Maximum atomic spin moment, maximum gap near the Fermi level and change in volume per atom, point defects in crystals that contain oxygen

The table lists maximum atomic spin moment, maximum gap near the Fermi level and change in volume per atom for 8 point defects in crystals that contain oxygen. All values are calculated with r2SCAN+D3(BJ) in the unnamed plane-wave code.

```
crystal	crystal structure	defect	max. spin moment of an atom (μB)	max. gap near the Fermi level (eV)	change in volume (%)
Ba3SrTa2O9	P6_3/m	Cl-doped, cell of 30 atoms	0.2	3.4	2.580
SiO2	rutile	V-doped, cell of 48 atoms	0.9	1.3	1.547
HfO2	Pca2_1	6.25% Y	0.1	4.9	1.324
LiTaO3	R3c	25% Te	0.2	2.3	1.169
Ba2ZrO4	I4/mmm	Cs-doped, cell of 35 atoms	0.2	3.6	0.991
V2O5	Pmmn	Ru-doped, cell of 28 atoms	0.4	0.8	0.201
NiO2	CdI2 type	Co-doped, cell of 54 atoms	0.8	0.8	0.013
Sr2LaRuO6	R-3	Hf-doped, cell of 40 atoms	1.6	0.6	-3.877
```

Where change in volume per atom is larger, maximum gap near the Fermi level is mostly larger as well. V-doped SiO2 and Cs-doped Ba2ZrO4 go against this. V-doped SiO2 has the larger change in volume per atom (1.547 % against 0.991 %) but a smaller maximum gap near the Fermi level (1.3 eV against 3.6 eV). Likewise, Cl-doped Ba3SrTa2O9 has a larger change in volume per atom than HfO2 with 6.25% Y (2.580 % against 1.324 %) but a smaller maximum gap near the Fermi level (3.4 eV against 4.9 eV). Change in volume per atom is largest for Cl-doped Ba3SrTa2O9 (2.580 %) and smallest for Hf-doped Sr2LaRuO6 (-3.877 %).